Calculations with AM05 in SIESTA gave bulk modulus and formation energy for 8 crystals of space group P3m1, as tabulated below.

| crystal | bulk modulus (GPa) | formation energy (eV/atom) |
|---|---|---|
| Zn6Se5S | 71.8 | -0.6251 |
| Rb2Au6P2IBr | 12.4 | -0.2092 |
| ZnSiN2 | 177.8 | -0.7286 |
| ZnHg2Te3 | 39.8 | -0.1930 |
| GaIn2Sb3 | 43.1 | -0.1065 |
| Zn2HgS3 | 65.4 | -0.4908 |
| Cd2TeSe | 46.2 | -0.3912 |
| AlGaInSb3 | 47.0 | -0.1036 |

In most pairs of crystals, the one with the higher formation energy has the lower bulk modulus. Compare AlGaInSb3 and Rb2Au6P2IBr: AlGaInSb3 has the higher formation energy (-0.1036 eV/atom, -0.2092 eV/atom), yet its bulk modulus of 47.0 GPa is higher than that of Rb2Au6P2IBr, 12.4 GPa. AlGaInSb3 has the highest formation energy, -0.1036 eV/atom, and ZnSiN2 the lowest, -0.7286 eV/atom. The 4 crystals that contain zinc have a mean formation energy of -0.5094 eV/atom. The others average -0.2026 eV/atom.